Computed volume per atom and elastic constant C11 across crystals of space group P4/mmm that contain nickel

Below are 15 crystals of space group P4/mmm that contain nickel with their volume per atom and elastic constant C11. All values were calculated with EAM using LAMMPS 22 Jul 2025.

| crystal | volume per atom (Å³) | C11 (GPa) |
|---|---|---|
| Al5Ni | 15.777 | 133.96 |
| NiAu2Pd | 14.943 | 225.01 |
| NiAg | 14.545 | 188.42 |
| NiPt | 12.608 | 301.05 |
| Fe5Ni2Pt3 | 12.144 | 259.11 |
| Ni6PdPt | 11.713 | 242.48 |
| NiCu2Pt | 11.692 | 229.30 |
| Fe2Co2NiPt | 11.535 | 229.10 |
| Fe4Ni3Pt | 11.487 | 174.55 |
| Fe3Co2Ni | 11.424 | 191.35 |
| Co9Ni2Pt | 11.334 | 221.70 |
| Co2Ni5Pt | 11.235 | 245.60 |
| Fe2Ni9Pt | 11.160 | 228.11 |
| Co2Ni9Pt | 11.103 | 247.93 |
| CoNi3 | 11.102 | 115.20 |

The elastic constant C11 does not follow the volume per atom in any clear way here. Crystals that contain platinum (10 in the table) average 237.89 GPa in elastic constant C11, and the rest 170.79 GPa.